# Calculated density, formation energy and mean nearest-neighbour distance for crystals that contain hafnium

PBEsol calculations in VASP 6.6.1 supply the density, formation energy and mean nearest-neighbour distance for the 8 crystals that contain hafnium of this table.

| crystal | density (g/cm³) | formation energy (eV/atom) | mean nearest-neighbour distance (Å) |
|---|---|---|---|
| Na8HfO6 (R-3) | 3.975 | -1.769 | 2.2238 |
| HfSnS4 (R-3m) | 5.557 | -0.713 | 2.6240 |
| HfSn3Se8 (Pm-3m) | 6.480 | -0.284 | 2.7972 |
| ZrHfSN2 (Cm) | 7.949 | -1.759 | 2.2107 |
| Zr2HfWO8 (P-4m2) | 8.784 | -3.035 | 2.0890 |
| Hf2NbWO8 (Pm) | 8.830 | -2.875 | 2.0175 |
| HfNb5C3N3 (Cm) | 9.100 | -1.043 | 2.1750 |
| Hf3TaSiGe (Aem2) | 12.747 | -0.698 | 2.6812 |

The mean nearest-neighbour distance ranges from 2.0175 Å for Hf2NbWO8 to 2.7972 Å for HfSn3Se8. Crystals with a higher formation energy tend to have a larger mean nearest-neighbour distance, though not in every case. One exception is HfNb5C3N3. It has a higher formation energy than Na8HfO6, -1.043 eV/atom against -1.769 eV/atom, but a smaller mean nearest-neighbour distance, 2.1750 Å against 2.2238 Å.